Let's look at 15 crystals that contain molybdenum. We use the unnamed code with r2SCAN to calculate their volume per atom and density, and the table sums them up. One column is not a calculated result: the mean atomic mass, which we read off the formula.

| crystal | structure | mean atomic mass (u) | volume per atom (Å³) | density (g/cm³) |
|---|---|---|---|---|
| MoSe2 | R3m | 84.6 | 21.83 | 6.4 |
| MoH2 | fluorite | 32.7 | 7.07 | 7.7 |
| MoP | WC type | 63.5 | 14.42 | 7.3 |
| MoS2 | fluorite | 53.4 | 16.81 | 5.3 |
| MoS2 | R-3m | 53.4 | 18.77 | 4.7 |
| MoTe2 | P-3m1 | 117.0 | 27.91 | 7.0 |
| Mo3Si | Cu3Au type | 79.0 | 14.82 | 8.8 |
| MoSi2 | P6_222 | 50.7 | 13.30 | 6.3 |
| MoPb | CsCl type | 151.6 | 19.43 | 13.0 |
| MoS2 | P6_3/mmc | 53.4 | 18.99 | 4.7 |
| MoS2 | R3m | 53.4 | 19.03 | 4.7 |
| MoSe | zinc blende | 87.5 | 26.98 | 5.4 |
| MoTe2 | P2_1/m | 117.0 | 27.45 | 7.1 |
| MoSb2 | P-6m2 | 113.2 | 24.50 | 7.7 |
| MoSi2 | I4/mmm | 50.7 | 13.36 | 6.3 |

The volume per atom runs from 7.07 Å³ for MoH2 up to 27.91 Å³ for MoTe2 (P-3m1). If we compare any two crystals, the one with the higher mean atomic mass most often has the larger volume per atom as well. One exception shows up with Mo3Si and MoS2 (R3m): Mo3Si has the higher mean atomic mass (79.0 u against 53.4 u), and still its volume per atom is smaller, 14.82 Å³ against 19.03 Å³.